## Calculated effective hole mass, effective electron mass and band gap of crystals that contain oxygen

None of the numbers below were measured. The effective hole mass, effective electron mass and band gap of these 6 crystals that contain oxygen were calculated with RPBE in GPAW. The crystal structures were relaxed beforehand with r2SCAN, a different method from the one used for these values. Unlike the other properties, the mean atomic mass needs no calculation beyond simple arithmetic, since it comes straight from the formula.

```json
[
  {"crystal": "Sr4MgCdSi4O14 (P-4)", "hole mass (mₑ)": 3.0, "mean atomic mass (u)": 34, "electron mass (mₑ)": 0.50, "band gap (eV)": 4.21},
  {"crystal": "Sr2CdSi2O7 (P-42_1m)", "hole mass (mₑ)": 2.7, "mean atomic mass (u)": 38, "electron mass (mₑ)": 0.47, "band gap (eV)": 3.71},
  {"crystal": "Hf2TiSiO8 (I-4m2)", "hole mass (mₑ)": 5.5, "mean atomic mass (u)": 47, "electron mass (mₑ)": 1.70, "band gap (eV)": 3.79},
  {"crystal": "Hf2SiGeO8 (I-4m2)", "hole mass (mₑ)": 2.7, "mean atomic mass (u)": 49, "electron mass (mₑ)": 0.60, "band gap (eV)": 5.12},
  {"crystal": "ZrHf2SiO8 (I-4m2)", "hole mass (mₑ)": 2.8, "mean atomic mass (u)": 50, "electron mass (mₑ)": 0.64, "band gap (eV)": 4.33},
  {"crystal": "In2Pb2O5 (Ima2)", "hole mass (mₑ)": 1.3, "mean atomic mass (u)": 80, "electron mass (mₑ)": 0.43, "band gap (eV)": 1.40}
]
```

Look down the table and a trend appears: crystals whose effective hole mass is larger usually have an effective electron mass that is larger. Compare Sr4MgCdSi4O14 with Hf2SiGeO8. Sr4MgCdSi4O14 has a larger effective hole mass, 3.0 mₑ against 2.7 mₑ, and still its effective electron mass, at 0.50 mₑ, is smaller than that of Hf2SiGeO8, at 0.60 mₑ.